# Mean nearest-neighbour distance and lattice parameter b of crystals of space group Immm that contain nitrogen

The table lists the mean nearest-neighbour distance and lattice parameter b of 9 crystals of space group Immm that contain nitrogen, calculated with PBE in Quantum ESPRESSO.

```json
[
  {"crystal": "Y2InN3", "mean nearest-neighbour distance (Å)": 2.41, "b (Å)": 4.8820},
  {"crystal": "YSc2In2N5", "mean nearest-neighbour distance (Å)": 2.29, "b (Å)": 4.7077},
  {"crystal": "Zr2HfCN2", "mean nearest-neighbour distance (Å)": 2.28, "b (Å)": 4.6089},
  {"crystal": "Lu2Sc3N5", "mean nearest-neighbour distance (Å)": 2.28, "b (Å)": 4.6079},
  {"crystal": "Sc3In2N5", "mean nearest-neighbour distance (Å)": 2.27, "b (Å)": 4.5936},
  {"crystal": "YGa4N5", "mean nearest-neighbour distance (Å)": 2.12, "b (Å)": 4.5615},
  {"crystal": "Zr2Nb3CN4", "mean nearest-neighbour distance (Å)": 2.23, "b (Å)": 4.4798},
  {"crystal": "ZrTi2V2N5", "mean nearest-neighbour distance (Å)": 2.09, "b (Å)": 4.3025},
  {"crystal": "Ti5CN4", "mean nearest-neighbour distance (Å)": 2.12, "b (Å)": 4.2594}
]
```

There is a tendency for the lattice parameter b to be larger when the mean nearest-neighbour distance is larger. The tendency does not hold for Zr2Nb3CN4 and YGa4N5. Although Zr2Nb3CN4 has a larger mean nearest-neighbour distance (2.23 Å against 2.12 Å), its lattice parameter b of 4.4798 Å is smaller than the 4.5615 Å of YGa4N5. Y2InN3 has the largest mean nearest-neighbour distance in the table, 2.41 Å, and ZrTi2V2N5 has the smallest mean nearest-neighbour distance, 2.09 Å.